### Germanium-doped crystals that contain cobalt: distance to the site's neighbours and change in volume per atom

For 13 germanium-doped crystals that contain cobalt, the distance to the site's neighbours and change in volume per atom were calculated with PBE using VASP, and the results are given below.

```
crystal    crystal structure                                                               defect  mean distance to neighbours (Å)  change in volume (%)
Co3NiSi8               Pm-3m                                           Ge-doped, cell of 24 atoms                             2.37                   1.0
CoNiSi4                 R-3m                                           Ge-doped, cell of 24 atoms                             2.57                   1.2
CoNi3Si8               Pm-3m                                           Ge-doped, cell of 24 atoms                             2.39                   1.2
CoSi                   P2_13                                           Ge-doped, cell of 32 atoms                             2.58                   0.9
Co3RhSi4                  R3                                           Ge-doped, cell of 32 atoms                             2.64                   0.8
Al3CoAg2                P3m1                                           Ge-doped, cell of 24 atoms                             2.41                   0.4
Al5CoAg2               P-3m1                                           Ge-doped, cell of 32 atoms                             2.90                   0.5
Co4NiSi10               R-3m                                           Ge-doped, cell of 45 atoms                             2.37                   0.5
Al6CoAg3                P3m1                                           Ge-doped, cell of 30 atoms                             2.36                   0.8
Co                       fcc                                           Ge-doped, cell of 27 atoms                             2.54                   0.6
AlCo                  P4/mmm  Ge-doped, −0.5% biaxial strain in the (001) plane, cell of 32 atoms                             2.45                   0.4
CoNi3Si4                  R3                                           Ge-doped, cell of 32 atoms                             2.61                   0.9
VCoSi           half-Heusler                                           Ge-doped, cell of 24 atoms                             2.38                   0.7
```

At 2.90 Å, the distance to the site's neighbours of Ge-doped Al5CoAg2 is the largest in the table. The smallest is that of Ge-doped Al6CoAg3, at 2.36 Å. Sorting the crystals by distance to the site's neighbours reveals no clear pattern in the change in volume per atom. At nearly equal distance to the site's neighbours, 2.39 Å for Ge-doped CoNi3Si8 and 2.37 Å for Ge-doped Co4NiSi10, the two crystals differ clearly in change in volume per atom, with 1.2 % and 0.5 %.